Using SIESTA and the vdW-DF-cx method, we computed the band gap and density for 11 crystals of space group Cmmm that contain oxygen, and the table gathers them in one place.

| crystal | band gap (eV) | density (g/cm³) |
|---|---|---|
| GaCuO2 | 0.00 | 5.423 |
| ZrHfO4 | 3.53 | 7.295 |
| TiGeO4 | 1.10 | 5.032 |
| GeSnO4 | 0.25 | 6.305 |
| GaInO2 | 0.00 | 4.971 |
| Ta2MoO8 | 0.00 | 6.382 |
| GaAgO2 | 0.00 | 5.913 |
| TiSiO4 | 1.06 | 4.198 |
| Ba3ZrHf2O9 | 3.33 | 7.601 |
| VRuO4 | 0.00 | 5.976 |
| ZrSiO4 | 1.33 | 4.872 |

Knowing the band gap of a crystal here tells us little about its density. If we separate the 3 crystals that contain zirconium from the rest, the mean band gap comes to 2.73 eV for that group and 0.30 eV for the others.